Computed defect formation energy and outward shift of the neighbours for point defects in crystals that contain selenium

Calculations with PBEsol in GPAW provided the defect formation energy and outward shift of the neighbours of 10 point defects in crystals that contain selenium, which are listed in the table below.

| crystal | crystal structure | defect | defect formation energy (eV) | mean outward shift of neighbours (Å) |
|---|---|---|---|---|
| WSeS | – | W-on-S antisite, sheet, cell of 36 atoms | 7.162 | 0.0 |
| Ga8Se5S3 | – | Ga vacancy (site 1 of 8), sheet, cell of 31 atoms | 2.636 | −0.3 |
| PtSeS | – | Pt-on-S antisite, sheet, cell of 36 atoms | 2.268 | 0.0 |
| GeAsSe | – | Se vacancy, sheet, cell of 23 atoms | 1.315 | −0.2 |
| ZrHf2TeSe5 | – | Te-on-Se antisite (site 3 of 5), sheet, cell of 27 atoms | 0.794 | 0.0 |
| PtSnSeS3 | Ima2 | S-on-Pt antisite, cell of 24 atoms | 2.457 | 0.1 |
| ScSbTe2Se | – | Sb-on-Sc antisite, sheet, cell of 35 atoms | 2.483 | 0.2 |
| Ge4Te2SeS | Pm | Se-on-Te antisite (site 1 of 2), −1.5% biaxial strain in the (010) plane, cell of 32 atoms | −0.439 | −0.1 |
| ZnHgSe2 | R3m | Zn vacancy, cell of 27 atoms | 2.641 | −0.1 |
| SnPbSe2 | P4/mmm | Pb-on-Se antisite (next to 4 Pb and 2 Sn), cell of 32 atoms | 2.369 | 0.1 |

Of all entries, the Sb-on-Sc antisite in ScSbTe2Se shows the largest outward shift of the neighbours and the Ga vacancy in Ga8Se5S3 the smallest, with values of 0.2 Å and −0.3 Å. The outward shift of the neighbours and the defect formation energy show no clear relation in this table. Only neutral defects are considered, and their energies assume atoms exchanged with the pure elements.